**Overview of the volume per atom, elastic constant C11, density and density of states near the Fermi level of crystals of space group P-6m2**

The following table contains calculated volume per atom, elastic constant C11, density and density of states near the Fermi level for 20 crystals of space group P-6m2. The calculations were done with PBEsol in GPAW.

| crystal | volume per atom (Å³) | C11 (GPa) | density (g/cm³) | DOS within 0.2 eV of the Fermi level (states/eV per atom) |
|---|---|---|---|---|
| MgCuSe2 | 21.725 | 84.9 | 4.697 | 0.438 |
| NbRuGe | 15.074 | 410.8 | 9.790 | 0.501 |
| Al2CuPt | 14.277 | 187.9 | 9.089 | 0.340 |
| TiMoSi2 | 14.568 | 231.7 | 5.699 | 0.513 |
| LaAlGa | 23.940 | 155.5 | 5.447 | 0.636 |
| ZrNb3N4 | 10.664 | 596.2 | 8.291 | 0.214 |
| Fe3Ge2 | 13.128 | 278.6 | 7.913 | 0.776 |
| Al2CuIr | 13.844 | 249.2 | 9.288 | 0.555 |
| NiRu2Mo | 13.232 | 441.4 | 11.193 | 1.322 |
| TaW2C3 | 10.604 | 647.8 | 15.260 | 0.352 |
| TiTaSi2 | 15.163 | 205.5 | 7.802 | 0.417 |
| NiIrRu2 | 12.924 | 564.5 | 14.552 | 1.051 |
| Ga3InC3 | 14.330 | 230.9 | 5.960 | 0.266 |
| Al2NiCu | 12.787 | 199.8 | 5.720 | 0.386 |
| KAgMo2C2 | 15.082 | 184.1 | 6.659 | 0.610 |
| Ti4AlCdC2 | 14.073 | 299.5 | 5.234 | 0.520 |
| VRuGe | 13.804 | 392.5 | 9.008 | 0.745 |
| ZrHf3N4 | 11.524 | 545.5 | 12.297 | 0.258 |
| Al2CuAg | 14.812 | 164.9 | 6.317 | 0.257 |
| TaRuGe | 15.084 | 421.5 | 13.014 | 0.497 |

The lowest elastic constant C11 in this set is that of MgCuSe2 (84.9 GPa), and the highest is that of TaW2C3 (647.8 GPa). The density and the elastic constant C11 mostly rise together in this table: a higher density usually goes with a higher elastic constant C11. For Al2CuPt and Ti4AlCdC2, the trend is reversed: Al2CuPt has the higher density of the two (9.089 g/cm³ and 5.234 g/cm³), but the elastic constant C11 of Al2CuPt (187.9 GPa) is lower than that of Ti4AlCdC2 (299.5 GPa). The comparison of NbRuGe with ZrNb3N4 gives another exception. The density of NbRuGe, 9.790 g/cm³, is higher than the 8.291 g/cm³ of ZrNb3N4, whereas the elastic constant C11 of NbRuGe, 410.8 GPa, is lower than the 596.2 GPa of ZrNb3N4. I find a mean elastic constant C11 of 177.3 GPa for the 5 crystals that contain copper, and 373.7 GPa for the rest.